# Computed change in volume per atom, substitution energy and distance to the site's neighbours, lead-doped crystals

This data set lists the change in volume per atom, substitution energy and distance to the site's neighbours of 9 lead-doped crystals. All values were calculated with SevenNet-0 in SevenNet.

```
crystal,crystal structure,defect,change in volume (%),substitution energy (eV),mean distance to neighbours (Å)
In,bcc,"Pb-doped, cell of 32 atoms",0.43,-0.02,3.38
Zn2GeSnAs4,I-4,"Pb-doped, cell of 40 atoms",0.88,0.77,2.76
Ga2InAs2P,P3m1,"Pb-doped, cell of 24 atoms",1.95,0.97,2.72
Li3Bi,Fm-3m,"Pb-doped, cell of 32 atoms",5.92,1.44,3.17
Al3InO6,R3,"Pb-doped, cell of 40 atoms",1.01,2.51,2.28
LiNbO3,R3c,"Pb-doped, cell of 40 atoms",5.37,2.95,2.52
CaNiH3,cubic perovskite,"Pb-doped, cell of 40 atoms",-0.18,3.42,2.64
InGaZnO4,R3m,"Pb-doped, cell of 28 atoms",4.81,3.62,2.20
GaAlN2,C222,"Pb-doped, −0.5% biaxial strain in the (110) plane, cell of 32 atoms",2.67,5.79,2.19
```

Sorting the table by substitution energy shows that the distance to the site's neighbours is mostly smaller where the substitution energy is higher, though not in every case. One counter-example is Pb-doped CaNiH3, whose substitution energy of 3.42 eV is higher than the 2.51 eV of Pb-doped Al3InO6. Even so, its distance to the site's neighbours is larger, at 2.64 Å compared with 2.28 Å.